Exercise: substitution energy, density of states near the Fermi level and change in volume per atom for a set of point defects in crystals that contain silicon

We begin with a table of 9 point defects in crystals that contain silicon, giving the substitution energy, density of states near the Fermi level and change in volume per atom of each as calculated with PBEsol in the program VASP.

```
crystal     crystal structure                                                                defect  substitution energy (eV)  DOS within 0.4 eV of the Fermi level (states/eV per atom)  change in volume (%)
Co2NiRuSi8             P4/mmm                                            Cu-doped, cell of 24 atoms                      1.53                                                      0.308                 1.477
NiPd2PtSi2              P-4m2                                            Al-doped, cell of 24 atoms                      1.45                                                      0.486                 0.707
Ti4Si3Ge                 Fmmm                                            Sb-doped, cell of 32 atoms                      0.97                                                      0.638                 2.210
NiSi                     Pmmn                                            Ge-doped, cell of 32 atoms                      0.68                                                      0.289                 0.906
ZrHfSi2                  Amm2                                            Ge-doped, cell of 24 atoms                      0.36                                                      0.319                 0.489
SrAuSi3                  I4mm                                            Al-doped, cell of 25 atoms                      0.08                                                      0.282                 0.938
Si2GeC                     Cm                                            As-doped, cell of 24 atoms                      0.05                                                      0.222                -0.229
PtSi                     Pnma                                            Ga-doped, cell of 32 atoms                     -0.24                                                      0.242                 0.293
NiSi2                  I4/mmm  Co-doped, −0.75% biaxial strain in the (001) plane, cell of 24 atoms                     -0.75                                                      0.258                -0.775
```

- At one end of the range of densities of states near the Fermi level stands Sb-doped Ti4Si3Ge, with 0.638 states/eV per atom. At the other end is As-doped Si2GeC, with 0.222 states/eV per atom.
- Crystals with a higher substitution energy tend, on the whole, to have a higher density of states near the Fermi level as well.
- Compare Cu-doped Co2NiRuSi8 with Sb-doped Ti4Si3Ge: Cu-doped Co2NiRuSi8 has the higher substitution energy, 1.53 eV as against 0.97 eV, and yet its density of states near the Fermi level (0.308 states/eV per atom) is lower than that of Sb-doped Ti4Si3Ge (0.638 states/eV per atom).

Defect energies here refer to neutral defects, with atoms exchanged with the pure elements.